For 11 crystals of two elements, the density and mean nearest-neighbour distance given below were obtained from BKS calculations carried out in LAMMPS 22 Jul 2025.

| crystal | density (g/cm³) | mean nearest-neighbour distance (Å) |
|---|---|---|
| SiO2 (P6_522) | 1.833 | 1.604 |
| SiO2 (P6_322) | 1.968 | 1.604 |
| SiO2 (P6_3/mmc) | 1.964 | 1.604 |
| SiO2 (P6_222) | 2.408 | 1.600 |
| SiO2 (P6_422) | 2.408 | 1.600 |
| SiO2 (C222_1) | 2.246 | 1.599 |
| SiO2 (Fddd) | 2.418 | 1.599 |
| SiO2 (P1) | 1.885 | 1.598 |
| SiO2 (Pccn) | 2.438 | 1.597 |
| SiO2 (P3_221) | 2.615 | 1.596 |
| SiO2 (P3_121) | 2.614 | 1.596 |

Among these crystals, SiO2 (P3_221) has the highest density (2.615 g/cm³) and SiO2 (P6_522) the lowest density (1.833 g/cm³). Density and mean nearest-neighbour distance are negatively correlated in this set: crystals whose density is higher mostly have a smaller mean nearest-neighbour distance. This does not apply to every pair. SiO2 (P6_222) has a higher density than SiO2 (P1) (2.408 g/cm³ and 1.885 g/cm³) and nevertheless a larger mean nearest-neighbour distance (1.600 Å and 1.598 Å).